**The surface energy, minimum direct gap, mean nearest-neighbour distance and ionisation energy of films with (11-20) faces**

For 15 films with (11-20) faces, the following table gives the surface energy, minimum direct gap, mean nearest-neighbour distance and ionisation energy as calculated with PBEsol in the unnamed code.

```
crystal            crystal structure    film  surface energy (J/m²)  minimum direct gap (eV)  mean nearest-neighbour distance (Å)  ionisation energy (eV)
Mg2CdHgTe4(11-20)               P3m1   4.6 Å                   0.24                      2.3                               2.7280                     5.6
CdPbTe2(11-20)                  R-3m   9.0 Å                   0.29                      1.0                               2.8569                     4.8
AlInCO(11-20)                   P3m1   8.7 Å                   0.35                      0.3                               1.9140                     4.9
Ge3TeSeS(11-20)                 P3m1   9.9 Å                   0.36                      0.7                               2.5097                     4.7
GaCdSbSe(11-20)                  R3m  10.8 Å                   0.42                      1.0                               2.5322                     5.0
Al3InBAs5(11-20)                 R3m   3.9 Å                   0.47                      1.6                               2.2997                     5.3
Ga3In2As5(11-20)                 R3m   4.1 Å                   0.48                      1.7                               2.4414                     5.2
TiAlBi2O6(11-20)                 R-3  11.1 Å                   0.53                      1.1                               1.9359                     4.7
GaIn2P3(11-20)                  P3m1   4.1 Å                   0.57                      2.0                               2.3899                     5.5
BaMg2As2(11-20)                P-3m1  13.4 Å                   0.74                      1.3                               2.7676                     4.1
BaAgP(11-20)                P6_3/mmc   4.4 Å                   0.78                      0.9                               2.6684                     3.3
NaTaO3(11-20)                    R3c   5.5 Å                   0.95                      4.0                               1.9748                     5.8
Al4GaAsP4(11-20)                 R3m   5.8 Å                   0.98                      0.4                               2.3510                     5.5
ZnGeO3(11-20)                    R-3   7.5 Å                   1.19                      2.0                               1.8787                     7.2
LiAlO2(11-20)                   R-3m  14.0 Å                   2.20                      3.6                               1.9071                     5.8
```

In most cases, a crystal with a larger minimum direct gap also has a higher ionisation energy. The tendency does not hold for BaMg2As2(11-20) and Al4GaAsP4(11-20). With 1.3 eV against 0.4 eV, BaMg2As2(11-20) has the larger minimum direct gap, yet its ionisation energy is lower: 4.1 eV against 5.5 eV. The same happens for BaAgP(11-20) and AlInCO(11-20). Here BaAgP(11-20) has the larger minimum direct gap of the two, 0.9 eV against 0.3 eV for AlInCO(11-20), and yet its ionisation energy is lower, at 3.3 eV compared with 4.9 eV.